The table lists the mean nearest-neighbour distance, formation energy, band gap and density of 13 crystals that contain lithium, calculated with r2SCAN in VASP 6.6.1.

```
crystal       structure  mean nearest-neighbour distance (Å)  formation energy (eV/atom)  band gap (eV)  density (g/cm³)
LiZr             P4/nmm                                2.994                       0.091            0.0             3.75
Sr2LiAuO4        P4/mmm                                2.177                      -2.121            1.7             6.58
LiBiTe2        I4_1/amd                                3.101                      -0.570            0.5             6.50
LiCu2Sb2         I4/mmm                                2.736                      -0.099            0.0             6.00
NaLiMg2Pd2H6      P-3m1                                1.846                      -0.213            0.0             3.60
Li2TiTeO6            R3                                1.919                      -2.251            2.9             4.82
LiMoC2             R-3m                                2.151                       0.496            0.0             4.99
LiF            wurtzite                                1.853                      -3.192            8.7             2.20
LiNi2Si         Heusler                                2.378                      -0.498            0.0             6.11
Li2Ge5           P4/mbm                                2.716                      -0.020            0.0             5.42
Li2MgSb        P6_3/mmc                                2.769                      -0.400            0.0             3.03
Li6ZnS4          P6_3mc                                2.366                      -1.380            3.5             2.21
KLiNb2O6             R3                                1.977                      -2.787            3.3             4.35
```

Where the band gap is larger, the formation energy is usually lower. The tendency does not hold for Li6ZnS4 and Li2TiTeO6. Although Li6ZnS4 has the larger band gap, 3.5 eV compared with 2.9 eV, its formation energy of -1.380 eV/atom is higher than the -2.251 eV/atom of Li2TiTeO6. Of the crystals listed, LiMoC2 has the highest formation energy (0.496 eV/atom) and LiF the lowest formation energy (-3.192 eV/atom). For the 3 crystals that contain oxygen, the mean formation energy is -2.386 eV/atom. For the remaining crystals it is -0.579 eV/atom.